The calculations used PET-OMat-S as implemented in UPET. They were carried out for 10 crystals of four elements. The table gives the resulting maximum zone-centre phonon frequency without LO shift and volume per atom. The column of mean atomic mass was not calculated. It is derived from each formula.

```
crystal      structure  max. phonon at Γ, no LO shift (cm⁻¹)  volume per atom (Å³)  mean atomic mass (u)
BaMnBiP         I4/mmm                                   290                  27.5                108.06
TiTaNb2Ru8         R3m                                   298                  15.6                101.93
MgSnTeSe           R3m                                   217                  27.4                 87.40
InAsTeS2          Imm2                                   318                  32.0                 76.29
LaAgSO            P3m1                                   268                  22.3                 73.71
Ga3In3Sb2N4       P3m1                                   618                  18.7                 71.10
Zn3Cd2TeS4         R3m                                   317                  24.2                 67.68
HfIn2WO7            Cm                                   889                  15.6                 64.00
ZrNbMo2Si4        Pmmm                                   402                  15.8                 61.05
AlGa4BN6          P3m1                                  1098                  10.6                 33.39
```

In most pairs of crystals, the one with the higher mean atomic mass has the lower maximum zone-centre phonon frequency without LO shift. BaMnBiP and MgSnTeSe go against this tendency. BaMnBiP has the higher mean atomic mass, 108.06 u against 87.40 u. Yet its maximum zone-centre phonon frequency without LO shift is higher, 290 cm⁻¹ against 217 cm⁻¹. The tendency also fails for TiTaNb2Ru8 relative to LaAgSO. Here TiTaNb2Ru8 is the crystal with the higher mean atomic mass, 101.93 u as opposed to 73.71 u. Its maximum zone-centre phonon frequency without LO shift, however, is higher than that of LaAgSO, with 298 cm⁻¹ as opposed to 268 cm⁻¹.